# Elemental crystals: Drude plasma energy, product of resistivity and mean free path and density of states near the Fermi level

For this table we took 7 elemental crystals and ran PBEsol calculations in the unnamed code to get their Drude plasma energy, product of resistivity and mean free path and density of states near the Fermi level.

<table>
<tr><th>crystal</th><th>Drude plasma energy (eV)</th><th>resistivity × mean free path (×10⁻¹⁶ Ω m²)</th><th>DOS within 0.2 eV of the Fermi level (states/eV per atom)</th></tr>
<tr><td>Nb (bcc)</td><td>9.417</td><td>3.84</td><td>1.51</td></tr>
<tr><td>Al (bcc)</td><td>13.593</td><td>4.47</td><td>0.43</td></tr>
<tr><td>Nb (fcc)</td><td>8.334</td><td>4.39</td><td>1.51</td></tr>
<tr><td>In (R-3m)</td><td>9.794</td><td>7.46</td><td>0.52</td></tr>
<tr><td>Al (hcp)</td><td>12.772</td><td>4.76</td><td>0.41</td></tr>
<tr><td>In (Cmcm)</td><td>10.097</td><td>7.35</td><td>0.46</td></tr>
<tr><td>In (hcp)</td><td>10.135</td><td>7.17</td><td>0.48</td></tr>
</table>

When we split the table, the 3 crystals that contain indium averaged a density of states near the Fermi level of 0.49 states/eV per atom and the rest one of 0.96 states/eV per atom. Crystals whose Drude plasma energy was higher usually had a density of states near the Fermi level that was lower, with some exceptions. One exception was Al (bcc) against Al (hcp). Al (bcc) had the higher Drude plasma energy (13.593 eV against 12.772 eV), yet its density of states near the Fermi level was higher, 0.43 states/eV per atom against 0.41 states/eV per atom.